For 9 crystals of space group Fm-3m, the minimum optical phonon frequency, elastic constant C44, maximum zone-centre phonon frequency without LO shift and density were calculated with PET-OMat-S, using UPET, and the results are collected in the following table.

| crystal | min. optical phonon at Γ (cm⁻¹) | C44 (GPa) | max. phonon at Γ, no LO shift (cm⁻¹) | density (g/cm³) |
|---|---|---|---|---|
| La2MnCoO6 | -207.22 | 68 | 787 | 6.79 |
| KBaTi2O6 | -183.57 | 89 | 715 | 4.76 |
| WMoO6 | -182.31 | 68 | 964 | 5.53 |
| Rh7W | 86.66 | 176 | 236 | 13.19 |
| La2MnFeO6 | -208.93 | 87 | 619 | 6.65 |
| Ba2TaAlO6 | 132.95 | 124 | 747 | 7.36 |
| AlFe3 | 200.05 | 125 | 353 | 6.88 |
| K2MgZnH6 | 140.65 | 42 | 1294 | 2.36 |
| TaRuPb2O6 | -97.67 | 51 | 767 | 10.05 |

The elastic constant C44 is highest for Rh7W, at 176 GPa, and lowest for K2MgZnH6, at 42 GPa. The elastic constant C44 and the maximum zone-centre phonon frequency without LO shift move in opposite directions in most cases, though not in every pair of crystals. One departure concerns Ba2TaAlO6 and La2MnFeO6. With an elastic constant C44 of 124 GPa, Ba2TaAlO6 exceeds La2MnFeO6 (87 GPa), while its maximum zone-centre phonon frequency without LO shift, at 747 cm⁻¹, is higher than that of La2MnFeO6, at 619 cm⁻¹. Where the table lists a negative phonon frequency, the frequency is in fact imaginary, and the structure cannot be regarded as stable in this form.